### The distance to the site's neighbours and change in volume per atom of point defects in crystals that contain niobium

The table below lists the distance to the site's neighbours and change in volume per atom of 12 point defects in crystals that contain niobium, as calculated with PBE in VASP.

| crystal | crystal structure | defect | mean distance to neighbours (Å) | change in volume (%) |
|---|---|---|---|---|
| NbCr2 | cubic Laves | Ti-doped, cell of 24 atoms | 2.891 | -0.5 |
| Zr4NbN5 | C2/m | 6.67% O | 2.380 | 0.2 |
| Nb | bcc | 6.25% V | 2.822 | -1.7 |
| LiNbO3 | R3c | 25% Mn | 2.211 | 2.0 |
| ZrNbO4 | P-4m2 | Y-doped, cell of 24 atoms | 2.244 | 1.6 |
| NbAs | I4_1md | 5.56% Zr | 2.683 | 0.8 |
| Nb2AlC | P6_3/mmc | Cd-doped, −0.75% biaxial strain in the (0001) plane, cell of 32 atoms | 3.017 | 0.9 |
| Ta2NbC3 | Immm | Ti-doped, cell of 30 atoms | 2.218 | -0.6 |
| TaNb5N6 | Pmm2 | 10% Hf | 2.265 | 0.7 |
| Hf2NbRuO8 | Cmm2 | In-doped, cell of 24 atoms | 2.188 | 0.5 |
| NbO2 | I4_1/a | V-doped, cell of 24 atoms | 2.064 | -0.6 |
| TiNb2Mo5 | Cm | 20% Ta, −2.4% biaxial strain in the (001) plane | 2.949 | 1.6 |

Across these crystals, the distance to the site's neighbours varied without any evident pattern with respect to the change in volume per atom. No crystal in the table exceeded Cd-doped Nb2AlC in distance to the site's neighbours (3.017 Å), and none fell below V-doped NbO2 (2.064 Å).